# Change in volume per atom and substitution energy across point defects in crystals that contain antimony

I ran PBE+D3 calculations in CP2K for 6 point defects in crystals that contain antimony. The table gives their change in volume per atom and substitution energy.

\begin{tabular}{lrrrr}
\hline
crystal & crystal structure & defect & change in volume (\%) & substitution energy (eV) \\
\hline
AlInSbAs & R3m & P-doped, cell of 28 atoms & -0.80 & 0.00 \\
BiSbTe2Se & R3m & As-doped, cell of 35 atoms & -1.19 & 1.19 \\
Sb2S3 & R-3m & As-doped, −0.5\% biaxial strain in the (0001) plane, cell of 35 atoms & -0.50 & 1.21 \\
Ga3Sb2As & I-4m2 & Se-doped, cell of 30 atoms & 1.17 & -0.04 \\
Sb2Te2S & P1 & Bi-doped, cell of 30 atoms & 1.15 & -0.21 \\
AlInSbP & R3m & As-doped, cell of 28 atoms & 0.80 & -0.02 \\
\hline
\end{tabular}

The change in volume per atom ranges from -1.19 % for As-doped BiSbTe2Se to 1.17 % for Se-doped Ga3Sb2As. Crystals with a larger change in volume per atom mostly have a lower substitution energy. It is a tendency, not a strict rule. Against this, As-doped Sb2S3 has a larger change in volume per atom than P-doped AlInSbAs (-0.50 % against -0.80 %). Its substitution energy, 1.21 eV, is higher than that of P-doped AlInSbAs, 0.00 eV. Each defect is neutral. Its energy is for atoms exchanged with the pure elements.